This log entry collects the minimum direct gaps of 15 crystals that contain tellurium, calculated at the HSE06@PBE level in GPAW. Before these calculations, all crystal structures had been relaxed with PBE. For reference, the mean atomic mass is read off the formula rather than calculated.

```
crystal      structure  minimum direct gap (eV)  mean atomic mass (u)
ZnCdTe2          I-42d                    1.517                 108.2
Pb6Te2SeS3        P2/m                    0.561                 139.5
Pb6Te5O           C2/m                    0.968                 158.1
KAuTe5            Ibam                    0.971                 124.9
BeCdHgTe3         P3m1                    1.067                 117.5
Ga4TeSe2S           Cm                    1.274                  74.6
La2BeP2Te        P-6m2                    2.607                  79.4
AlAgTeSe            Cc                    1.913                  85.4
Be4CdTe4S         Imm2                    3.103                  69.1
MgCdTe2            R3m                    1.931                  98.0
ReTeS            F-43m                    1.184                 115.3
Mg2Zn3Te4S          Cm                    2.314                  78.7
SnPbTeS            R3m                    0.569                 121.4
Li3TaTe4O12         P1                    4.394                  45.2
Ge2SnTe3        I4/mmm                    0.379                 107.8
```

At the top of the range sits Li3TaTe4O12, with a minimum direct gap of 4.394 eV. Ge2SnTe3 is at the bottom with 0.379 eV. Set side by side, minimum direct gap and mean atomic mass mostly run against each other, a larger minimum direct gap going with a lower mean atomic mass. Not every pair follows the tendency. The minimum direct gap of KAuTe5 is larger than that of Ge2SnTe3 (0.971 eV versus 0.379 eV), while its mean atomic mass of 124.9 u is higher than the 107.8 u of Ge2SnTe3.